This table collects calculated change in volume per atom and distance to the site's neighbours for 12 point defects in crystals that contain sodium. All values come from PBE calculations carried out in GPAW.

| crystal | crystal structure | defect | change in volume (%) | mean distance to neighbours (Å) |
|---|---|---|---|---|
| BaNa2Si4 | Ima2 | Sr-doped, cell of 28 atoms | −1.456 | 3.5937 |
| NaAgCl2 | P3m1 | 11.1% Cd | 1.194 | 2.9506 |
| NaBr | rock salt | Cl-doped, cell of 32 atoms | −1.016 | 2.9340 |
| NaAu2 | cubic Laves | 6.25% Pt | −0.828 | 2.7614 |
| Cs2Na2PBr | P4mm | 25% Pb | 24.471 | 2.7309 |
| NaTa2AgS6 | C2/m | W-doped, cell of 30 atoms | −0.860 | 2.5425 |
| NaLi2PS4 | I-4 | Te-doped, cell of 32 atoms | 2.449 | 2.4562 |
| NaFeO2 | C2/m | Ag-doped, cell of 32 atoms | 1.288 | 2.4528 |
| NaF | rock salt | Co-doped, cell of 32 atoms | −0.959 | 2.3062 |
| Na2TeO | P31m | 16.7% N | 1.837 | 2.2044 |
| Rb2NaYF6 | Fm-3m | Zr-doped, cell of 40 atoms | −0.215 | 2.1026 |
| NaBiH6 | R-3 | Sn-doped, cell of 32 atoms | −5.295 | 1.8587 |

The distance to the site's neighbours is largest for Sr-doped BaNa2Si4 and smallest for Sn-doped NaBiH6, the two values being 3.5937 Å and 1.8587 Å. Across the table, the distance to the site's neighbours does not follow the change in volume per atom in any evident way.